### Table of effective hole mass, effective electron mass and band gap: crystals that contain indium

LAK calculations in VASP 6.6.1 gave the effective hole mass, effective electron mass and band gap listed here for 8 crystals that contain indium. Structures: relaxed with PBE before these calculations.

| crystal | structure | hole mass (mₑ) | electron mass (mₑ) | band gap (eV) |
|---|---|---|---|---|
| Al3InO6 | Cm | 5.046 | 0.38 | 3.42 |
| Al3In3Sb2AsP3 | P31m | 0.219 | 0.17 | 0.52 |
| YAl2InO6 | R32 | 0.843 | 0.38 | 3.12 |
| ScAl2InN4 | I-4 | 1.626 | 0.32 | 3.22 |
| ScInN2 | R-3m | 0.446 | 0.75 | 2.51 |
| AlGaInN3 | Cm | 0.632 | 0.20 | 1.90 |
| YSc2InN4 | I-4m2 | 0.444 | 0.37 | 1.40 |
| AlInO3 | R3c | 2.829 | 0.31 | 3.15 |

The band gap ranges from 0.52 eV for Al3In3Sb2AsP3 to 3.42 eV for Al3InO6. In most pairs of crystals, the one with the larger band gap also has the larger effective hole mass. The trend fails for ScAl2InN4 against AlInO3. With the larger band gap (3.22 eV against 3.15 eV), ScAl2InN4 has the smaller effective hole mass (1.626 mₑ against 2.829 mₑ). With band gap 3.12 eV for YAl2InO6 and 3.15 eV for AlInO3, the two are close, yet their effective hole masses differ clearly: 0.843 mₑ against 2.829 mₑ.